# Fermi velocity and density of states near the Fermi level of crystals that contain silicon

For 8 crystals that contain silicon I computed the Fermi velocity and density of states near the Fermi level with PBE in CP2K 2026.2, and the results are collected in the table below. The crystal structures were relaxed beforehand with rev-vdW-DF2. The mean atomic mass given in the table is derived from the formula alone.

| crystal | mean Fermi velocity (×10⁵ m/s) | mean atomic mass (u) | DOS within 0.2 eV of the Fermi level (states/eV per atom) |
|---|---|---|---|
| TiSiSnC (R3m) | 2.5 | 51.7 | 0.61 |
| InAuSi (I4mm) | 9.6 | 113.3 | 0.45 |
| NbSiSnC (R3m) | 4.5 | 62.9 | 0.58 |
| InAgSi (I4mm) | 10.1 | 83.6 | 0.42 |
| ZnSiN2 (P-6m2) | 3.5 | 30.4 | 0.39 |
| TaSiC2 (Pmm2) | 3.7 | 58.3 | 0.36 |
| InNiSi (I4mm) | 7.8 | 67.2 | 0.54 |
| InCuSi (I4mm) | 10.3 | 68.8 | 0.41 |

The density of states near the Fermi level is highest for TiSiSnC, at 0.61 states/eV per atom, and lowest for TaSiC2, at 0.36 states/eV per atom. Sorting by density of states near the Fermi level tells little about the Fermi velocity here, as the two do not appear to be related.